### Formation energy and extinction coefficient at 589 nm of crystals of space group Fm-3m

Below are 9 crystals of space group Fm-3m with their formation energy and extinction coefficient at 589 nm. All values were calculated in VASP 6.6.1 at the PBEsol level.

```
crystal,formation energy (eV/atom),extinction coefficient at 589 nm
Ba2HfTiO6,-3.35,0.000
Ba2NbSnO6,-2.61,0.083
TiTaSn2O6,-2.21,0.158
TiSnF6,-2.99,0.000
Ba2TiTaO6,-3.15,0.077
Sr2TaAlO6,-3.20,0.000
TiSnCl6,-1.30,0.124
TiSnH6,0.36,0.442
TiSnBr6,-1.05,1.875
```

Moving one element down its group gives TiSnF6 0.000, TiSnCl6 0.124, TiSnBr6 1.875, a rise in the extinction coefficient at 589 nm at every step. Most crystals with a higher formation energy have a higher extinction coefficient at 589 nm too, but the trend is not strict. Against the trend, TiSnF6 has an extinction coefficient at 589 nm of 0.000, lower than the 0.077 of Ba2TiTaO6, even though its formation energy of −2.99 eV/atom is higher than the −3.15 eV/atom of Ba2TiTaO6.